Calculated degree of spin polarisation near the Fermi level, maximum atomic spin moment and density of states near the Fermi level of crystals that contain manganese

The table lists the degree of spin polarisation near the Fermi level, maximum atomic spin moment and density of states near the Fermi level of 11 crystals that contain manganese, calculated with PBEsol in Quantum ESPRESSO.

```
crystal       structure  degree of spin polarisation (%)  max. spin moment of an atom (μB)  DOS within 0.2 eV of the Fermi level (states/eV per atom)
Ti2V2Mn2FeCo       P4mm                             30.9                               0.6                                                        0.6
MnFeP2           Pmn2_1                             51.7                               0.8                                                        0.6
MnFeMo4B4          P4/m                             16.2                               1.8                                                        0.5
MnWMoB2            Cmmm                              7.7                               1.8                                                        0.5
MnAl2Fe          P4/mmm                             60.2                               2.2                                                        0.8
TiMnSb         P6_3/mmc                             31.2                               2.3                                                        1.1
TiMnPb2O6        P4/mmm                             94.5                               2.4                                                        0.2
MnNi2Ge         Heusler                             25.4                               3.2                                                        0.7
MnAsO3              R3m                            100.0                               3.2                                                        0.2
Mn4HgPb           P-6m2                             15.4                               3.4                                                        0.9
Mn2CdPdSb2          R3m                             37.2                               4.0                                                        0.5
```

No crystal in the table has a maximum atomic spin moment above that of Mn2CdPdSb2, which is 4.0 μB, and none has one below that of Ti2V2Mn2FeCo, which is 0.6 μB. Sorting the crystals by degree of spin polarisation near the Fermi level leaves the maximum atomic spin moment without any clear order, so the two appear unrelated in this set. Compare Ti2V2Mn2FeCo and TiMnSb. With a degree of spin polarisation near the Fermi level of 30.9 % and 31.2 %, they are almost alike in this respect, yet the maximum atomic spin moment is 0.6 μB for Ti2V2Mn2FeCo and 2.3 μB for TiMnSb.